Debye temperature and lattice parameter a of crystals with the rock-salt structure

The table below lists Debye temperature and lattice parameter a for 7 crystals with the rock-salt structure, all calculated with MACE-MPA-0 in MACE.

```
crystal  elastic Debye temperature (K)  a (Å)
ScN                                900   4.52
ScSb                               306   5.89
ScAs                               410   5.49
ScP                                580   5.31
GeSe                               287   5.66
TaSi                               401   5.07
ScBi                               231   6.02
```

There is a general tendency for a higher Debye temperature to come with a smaller lattice parameter a. ScSb and GeSe don't fit this. The Debye temperature of ScSb is higher (306 K vs. 287 K), but its lattice parameter a of 5.89 Å is larger than the 5.66 Å of GeSe. In the series ScN 900 K, ScP 580 K, ScAs 410 K, ScSb 306 K, ScBi 231 K, one element moves down its group and the Debye temperature decreases at every step.